**Computed distance to the site's neighbours and change in volume per atom of selenium-doped crystals**

Calculated with CHGNet 0.3.0 in the chgnet package, the distance to the site's neighbours and change in volume per atom of 9 selenium-doped crystals are collected in the table below.

| crystal | crystal structure | defect | mean distance to neighbours (Å) | change in volume (%) |
|---|---|---|---|---|
| InSb | zinc blende | Se-doped, cell of 32 atoms | 2.8946 | -0.8 |
| Ge | P6_3/mmc | Se-doped, cell of 48 atoms | 2.6712 | 0.6 |
| AlP | zinc blende | Se-doped, cell of 32 atoms | 2.5894 | -0.1 |
| ZnGeP2 | I-42d | Se-doped, cell of 32 atoms | 2.5621 | 0.9 |
| Al3GaP2N2 | Pm | Se-doped, cell of 32 atoms | 2.5586 | 0.7 |
| ZnS | P6_3mc | Se-doped, cell of 32 atoms | 2.4513 | 1.0 |
| ZnO | zinc blende | Se-doped, cell of 32 atoms | 2.3864 | 4.1 |
| Si2GeN4 | Pm | Se-doped, cell of 28 atoms | 2.3050 | 3.7 |
| AlCuO2 | P6_3/mmc | Se-doped, cell of 32 atoms | 2.0477 | 4.9 |

Change in volume per atom ranges from -0.8 % for Se-doped InSb to 4.9 % for Se-doped AlCuO2. Where the change in volume per atom is larger, the distance to the site's neighbours tends to be smaller. One exception is Se-doped Ge: its change in volume per atom is larger than that of Se-doped AlP (0.6 % against -0.1 %), yet its distance to the site's neighbours is larger (2.6712 Å against 2.5894 Å).